## Substitution energy, density of states near the Fermi level and maximum atomic spin moment for a set of point defects in crystals that contain chromium

We calculated the substitution energy, density of states near the Fermi level and maximum atomic spin moment of 10 point defects in crystals that contain chromium. The method was PBEsol, and the program was the unnamed code.

```
crystal,crystal structure,defect,substitution energy (eV),DOS within 0.4 eV of the Fermi level (states/eV per atom),max. spin moment of an atom (μB)
TiCrN2,R-3m,"W-doped, cell of 28 atoms",3.7,0.4,1.86
ThCr2Si2,I4/mmm,"Hf-doped, cell of 25 atoms",0.8,0.8,1.88
TiCrC2,R-3m,"Fe-doped, cell of 28 atoms",1.0,0.5,1.40
MgCrF6,R-3,"Fe-doped, cell of 32 atoms",2.9,0.5,3.46
Mn2CrTe3,C2/m,"Li-doped, cell of 24 atoms",-1.9,0.6,3.80
Mg6ZnCrO8,P4/mmm,"N-doped, cell of 32 atoms",2.4,0.0,2.71
CrRh3,Cu3Au type,"Mo-doped, cell of 32 atoms",-0.4,1.0,1.86
CrIr3,Cu3Au type,"W-doped, cell of 32 atoms",-0.4,0.7,1.79
Cr2FeS4,spinel,"Co-doped, cell of 28 atoms",0.7,0.6,2.63
Cr2WP3,P-6m2,"Fe-doped, cell of 24 atoms",0.5,0.6,1.17
```

W-doped TiCrN2 has the highest substitution energy in the table, 3.7 eV. Li-doped Mn2CrTe3 has the lowest, −1.9 eV. As a rule, the substitution energy is lower where the density of states near the Fermi level is higher. The rule does not always hold. Compare Hf-doped ThCr2Si2 and Li-doped Mn2CrTe3: density of states near the Fermi level 0.8 states/eV per atom and 0.6 states/eV per atom, substitution energy 0.8 eV and −1.9 eV. Here the crystal with the higher density of states near the Fermi level has the higher substitution energy, against the trend. The defects are neutral. Their energies are for atoms exchanged with the pure elements.